In the table that follows, 19 crystals of three elements are listed together with their shear modulus and linear thermal expansion coefficient at 300 K. These values were not measured but calculated, with PET-OMAD-S in UPET 0.3.1.

| crystal | structure | shear modulus (GPa) | linear thermal expansion at 300 K (×10⁻⁶/K) |
|---|---|---|---|
| ZrCdAg2 | Heusler | 34.8 | 15.0 |
| TaNb3C4 | Pm-3m | 137.8 | 7.6 |
| Ta2VN3 | P-6m2 | 211.8 | 5.6 |
| Al2CdSe4 | I-4 | 19.9 | 8.1 |
| CaCo2Ge2 | I4/mmm | 62.9 | 11.4 |
| MgZnSe2 | P-4m2 | 19.1 | 6.4 |
| Ni2AgSn | Heusler | 33.0 | 14.8 |
| LaPb3S4 | Pm-3m | 17.8 | 18.0 |
| CdPb2Te3 | P-3m1 | 17.0 | 19.2 |
| Zn2SO | P-4m2 | 35.7 | 5.4 |
| Na3LiTe2 | Pn-3m | 8.4 | 45.9 |
| AlCuRu | half-Heusler | 18.5 | 11.1 |
| K7NaSe4 | P-43m | 7.6 | 33.8 |
| Ca2NCl | R-3m | 41.0 | 16.2 |
| ScHfN2 | P4/mmm | 176.4 | 6.6 |
| CoNi3Si8 | Pm-3m | 70.3 | 9.9 |
| Al3GaAu2 | Pn-3m | 28.7 | 12.1 |
| ZrCO4 | I4_1/amd | 116.8 | 4.6 |
| YPdBi | half-Heusler | 41.1 | 12.0 |

Crystals with a higher shear modulus tended to have a smaller linear thermal expansion coefficient at 300 K. One exception was YPdBi: its shear modulus was higher than that of MgZnSe2 (41.1 GPa against 19.1 GPa), yet its linear thermal expansion coefficient at 300 K, 12.0 ×10⁻⁶/K, was larger than the 6.4 ×10⁻⁶/K of MgZnSe2. A further exception was Ca2NCl. Its shear modulus (41.0 GPa) was higher than that of AlCuRu (18.5 GPa), yet its linear thermal expansion coefficient at 300 K (16.2 ×10⁻⁶/K) was larger than the 11.1 ×10⁻⁶/K found for AlCuRu. The shear modulus ranged from 7.6 GPa for K7NaSe4 to 211.8 GPa for Ta2VN3. The 3 crystals that contain nitrogen had a mean shear modulus of 143.1 GPa, the others one of 41.8 GPa.